### Point defects in crystals that contain sulfur: substitution energy and maximum atomic spin moment

In this experiment the substitution energy and maximum atomic spin moment of 6 point defects in crystals that contain sulfur were computed with r2SCAN+D3(BJ), and GPAW was used for all runs. The table collects the results.

```
crystal,crystal structure,defect,substitution energy (eV),max. spin moment of an atom (μB)
Ga3InS4,P3m1,"Br-doped, cell of 32 atoms",1.012,0.1
PtSnS4,P-3m1,"As-doped, cell of 24 atoms",1.034,0.2
SbSI,Pnma,"Te-doped, cell of 24 atoms",1.707,0.3
PtSnSe2S2,P2/m,"Nb-doped, cell of 24 atoms",-0.902,0.6
TiSnS4,P-3m1,"V-doped, cell of 24 atoms",1.834,1.1
WMoSeS3,Cm,"Fe-doped, cell of 24 atoms",3.139,2.4
```

As a rule, where the substitution energy is higher, the maximum atomic spin moment is larger too. Compare As-doped PtSnS4 with Nb-doped PtSnSe2S2: although As-doped PtSnS4 has the higher substitution energy, 1.034 eV as opposed to −0.902 eV, its maximum atomic spin moment (0.2 μB) is smaller than that of Nb-doped PtSnSe2S2 (0.6 μB). The substitution energy spans from −0.902 eV for Nb-doped PtSnSe2S2 to 3.139 eV for Fe-doped WMoSeS3. For the 3 crystals that contain tin, the substitution energy averages 0.655 eV. The others average 1.953 eV. The energies listed are for neutral defects, where atoms are exchanged with the pure elements.